Table: volume per atom and band gap for crystals that contain chlorine

All values below come from PBE calculations in VASP 6.6.1 and give the volume per atom and band gap of 9 crystals that contain chlorine.

| crystal | structure | volume per atom (Å³) | band gap (eV) |
|---|---|---|---|
| Zn3Ge3P4Cl4 | Imm2 | 22.5 | 0.3 |
| LaY3Cl12 | P-6 | 25.4 | 3.8 |
| K2CuBiCl6 | Fm-3m | 28.6 | 0.9 |
| LaBi2ClO4 | P4/mmm | 18.4 | 1.3 |
| CsRbSnBrCl5 | Imm2 | 33.9 | 2.2 |
| Cs2InCuCl6 | Fm-3m | 27.8 | 0.0 |
| Cd2PCl | P3m1 | 29.4 | 0.0 |
| ScAlBr5Cl | P1 | 27.3 | 2.1 |
| Cd2ClOF | Cmme | 23.7 | 0.9 |

The volume per atom is largest for CsRbSnBrCl5, at 33.9 Å³, and smallest for LaBi2ClO4, at 18.4 Å³. Sorted by band gap, the crystals show no clear pattern in volume per atom.